## Calculated values: substitution energy and maximum gap near the Fermi level of point defects in crystals that contain sulfur

For 7 point defects in crystals that contain sulfur, the table gives the substitution energy and maximum gap near the Fermi level as calculated with r2SCAN+rVV10 in the unnamed plane-wave code.

| crystal | crystal structure | defect | substitution energy (eV) | max. gap near the Fermi level (eV) |
|---|---|---|---|---|
| SrAlGaS4 | P4/nbm | Hg-doped, cell of 28 atoms | 4.70 | 2.6 |
| AlAgS2 | P3m1 | Pb-doped, cell of 36 atoms | 3.35 | 1.2 |
| Cd4Te3S | Pmm2 | Cl-doped, cell of 32 atoms | 0.21 | 0.9 |
| Ga3Se2S | P3m1 | As-doped, cell of 36 atoms | 1.74 | 0.8 |
| Ga3InS4 | P3m1 | Pb-doped, cell of 32 atoms | 1.98 | 0.7 |
| Sb2S3 | Pnma | Pd-doped, cell of 40 atoms | 0.99 | 0.6 |
| Mg3Pb4Se4S3 | R3m | Cl-doped, cell of 42 atoms | -0.44 | 0.3 |

The crystals with a larger maximum gap near the Fermi level mostly also have a higher substitution energy. Against this tendency, Cl-doped Cd4Te3S has a larger maximum gap near the Fermi level than Pb-doped Ga3InS4 (0.9 eV and 0.7 eV) and still a lower substitution energy (0.21 eV and 1.98 eV). The maximum gap near the Fermi level ranges from 0.3 eV for Cl-doped Mg3Pb4Se4S3 to 2.6 eV for Hg-doped SrAlGaS4.